The table below lists the Poisson's ratio, shear modulus and Debye temperature of 17 crystals that contain antimony, calculated with PET-OMat-S in UPET. The mean atomic mass listed in the table follows from the formula of each crystal and does not depend on the calculations.

```
crystal           structure  Poisson's ratio  shear modulus (GPa)  mean atomic mass (u)  elastic Debye temperature (K)
LuY3Ni4Sb4            P-43m             0.23                 60.1                 96.96                            335
Mn2AlSb                P2_1             0.33                 42.0                 64.65                            330
AlBSb2                P-4m2             0.27                 37.5                 70.33                            319
Al3GaSbAs3             Ima2             0.25                 35.8                 62.15                            333
Al2SbAs                Pmm2             0.25                 33.3                 62.66                            323
Al2InSbP2             I-4m2             0.27                 33.0                 58.75                            331
ZnSiSbP                Pmm2             0.28                 31.5                 61.55                            312
Al3Sb2As              I-4m2             0.26                 31.3                 66.56                            307
Al3Ga2Sb3As2            R3m             0.25                 31.2                 73.55                            290
Al2InB3Sb3As3            Cm             0.28                 31.1                 65.94                            296
LaPtSb         half-Heusler             0.34                 30.8                151.92                            202
AlSb            zinc blende             0.26                 28.2                 74.37                            279
Mg3SbAs                Cmme             0.27                 23.0                 53.92                            290
AlGaIn2Sb4               Cm             0.27                 21.9                101.67                            215
In4Sb2AsP              Pmm2             0.29                 21.5                101.09                            212
SnSb2Te2Se2            R-3m             0.34                 16.5                110.77                            175
Rb3SbSe4              I-42m             0.42                  2.0                 86.76                             76
```

The Debye temperature ranges from 76 K for Rb3SbSe4 up to 335 K for LuY3Ni4Sb4. On the whole, crystals with a higher Debye temperature also tend to have a higher shear modulus, although the trend is not without exceptions. Looking closely, Al2InSbP2 and AlBSb2 do not fit the pattern. The Debye temperature is 331 K for Al2InSbP2 and 319 K for AlBSb2, while the shear modulus is 33.0 GPa for Al2InSbP2 and 37.5 GPa for AlBSb2, so the shear modulus of Al2InSbP2 is lower. The 10 crystals that contain aluminium have a mean Debye temperature of 302 K, while the remaining ones average 229 K.